We calculated the electron affinity, surface energy, minimum direct gap and mean nearest-neighbour distance of 14 films that contain zinc with PBE, using the unnamed code, and the results are collected in the following table.

```
crystal             crystal structure    film  electron affinity (eV)  surface energy (J/m²)  minimum direct gap (eV)  mean nearest-neighbour distance (Å)
ZnCu2PbS4(100)                    I-4   5.5 Å                   4.316                  0.370                    0.865                                 2.29
ZnTe(110)                 zinc blende  13.1 Å                   3.642                  0.240                    1.542                                 2.64
ZnCd3Se2S2(010)                    Cm  10.4 Å                   4.327                  0.281                    1.459                                 2.47
Zn3CdO4(11-20)                   P3m1   5.0 Å                   4.578                  0.765                    1.303                                 1.95
CaZn2Sb2(10-11)                 P-3m1   6.9 Å                   3.695                  0.272                    0.825                                 2.75
MgZn3O4(11-20)                   P3m1   6.6 Å                   4.097                  0.978                    1.791                                 1.92
ZnHg2SeS2(11-20)                 P3m1   8.3 Å                   4.670                  0.117                    0.996                                 2.45
ZnCdTeSe(11-20)                   R3m  10.9 Å                   4.134                  0.252                    1.303                                 2.55
MgZnSe2(11-20)                    R3m  16.6 Å                   3.981                  0.359                    1.933                                 2.49
Zn3CdS4(11-20)                   P3m1   5.9 Å                   3.804                  0.371                    2.346                                 2.32
InGaZnO4(11-20)                   R3m   8.4 Å                   4.761                  0.964                    1.444                                 1.97
Zn2Cd2Te3Se(11-20)                R3m  11.1 Å                   4.044                  0.211                    1.266                                 2.65
MgZnO2(11-20)                    P3m1   9.9 Å                   3.667                  1.095                    2.058                                 1.95
Mg2ZnO3(010)                     Immm   4.3 Å                   2.796                  0.777                    2.264                                 2.12
```

In general, a larger mean nearest-neighbour distance is accompanied by a lower surface energy. An exception is CaZn2Sb2(10-11): its mean nearest-neighbour distance (2.75 Å) is larger than that of ZnHg2SeS2(11-20) (2.45 Å), yet its surface energy (0.272 J/m²) is higher than that of ZnHg2SeS2(11-20) (0.117 J/m²). Averaged over the 5 crystals that contain oxygen, the surface energy is 0.916 J/m², and over the others 0.275 J/m².